Crystals of two elements and their band gaps

Below are 9 crystals of two elements. The columns give their band gaps. These values come from SCAN calculations in GPAW. A separate relaxation with rev-vdW-DF2 gave the crystal structures. The mean atomic mass is a property of the formula. The calculations do not produce it.

```
crystal  structure  band gap (eV)  mean atomic mass (u)
ReTe2     P6_3/mmc            0.0                 147.1
ReTe2          R3m            0.0                 147.1
InBr          Cmcm            1.4                  97.4
PtS2     CdI2 type            0.4                  86.4
GeSe     rock salt            0.0                  75.8
CrBr3          R-3            2.4                  72.9
SnO         Pmn2_1            1.7                  67.4
NiO         I4/mmm            0.7                  37.3
BN        P6_3/mmc            4.0                  12.4
```

The band gap mostly falls as the mean atomic mass grows. A few crystals may break this pattern. Compare InBr with GeSe. The mean atomic mass is higher for InBr, at 97.4 u against 75.8 u. The band gap of InBr, 1.4 eV, is nevertheless larger than that of GeSe, 0.0 eV. Another exception follows from CrBr3 and NiO. For CrBr3, the mean atomic mass is 72.9 u. For NiO, it is 37.3 u. So CrBr3 has the higher mean atomic mass. The band gap of CrBr3, however, is larger: 2.4 eV against 0.7 eV.